Calculated density, maximum zone-centre phonon frequency without LO shift and mean nearest-neighbour distance of crystals of space group P3m1 that contain sulfur

Here is what I got for 18 crystals of space group P3m1 that contain sulfur. The table lists their density, maximum zone-centre phonon frequency without LO shift and mean nearest-neighbour distance, all calculated with SevenNet-l3i5 in SevenNet 0.13.0.

```
crystal,density (g/cm³),"max. phonon at Γ, no LO shift (cm⁻¹)",mean nearest-neighbour distance (Å)
LiBS2,2.259,831,1.991
CaBe2CS,2.599,837,2.037
GaCuSO,4.936,376,2.123
NaGaSO,3.290,421,2.183
YAgSO,4.488,433,2.241
GaCuS2,4.248,366,2.256
ZnCuS2,4.219,299,2.297
Cu2SeS,5.412,349,2.303
Cu3Se2S,5.554,322,2.333
CdZnS2,4.339,306,2.416
ZnHgS2,5.827,310,2.425
Mn4SeS3,3.501,279,2.455
NaLiS2,1.984,408,2.466
MgCdS2,3.382,306,2.498
Mg4TeSeS2,2.867,358,2.529
MgHg2S3,5.605,325,2.534
MgHg2SeS2,5.829,287,2.576
Cd6TeS5,4.811,280,2.585
```

I see a tendency for a higher maximum zone-centre phonon frequency without LO shift to come with a smaller mean nearest-neighbour distance, with a few entries that don't follow it. It doesn't hold for every pair. For Mg4TeSeS2 I get a maximum zone-centre phonon frequency without LO shift of 358 cm⁻¹ and a mean nearest-neighbour distance of 2.529 Å, for ZnCuS2 a maximum zone-centre phonon frequency without LO shift of 299 cm⁻¹ and a mean nearest-neighbour distance of 2.297 Å, so Mg4TeSeS2 has the higher maximum zone-centre phonon frequency without LO shift but its mean nearest-neighbour distance is larger. A further case is NaLiS2 against Cu2SeS. Although NaLiS2 has the higher maximum zone-centre phonon frequency without LO shift (408 cm⁻¹ vs. 349 cm⁻¹), the mean nearest-neighbour distance of NaLiS2 is larger than that of Cu2SeS, 2.466 Å vs. 2.303 Å. I get the largest mean nearest-neighbour distance for Cd6TeS5, 2.585 Å, and the smallest mean nearest-neighbour distance for LiBS2, 1.991 Å. I should add that a calculation like this does not show whether all of these crystals can be made, and some exist only on paper.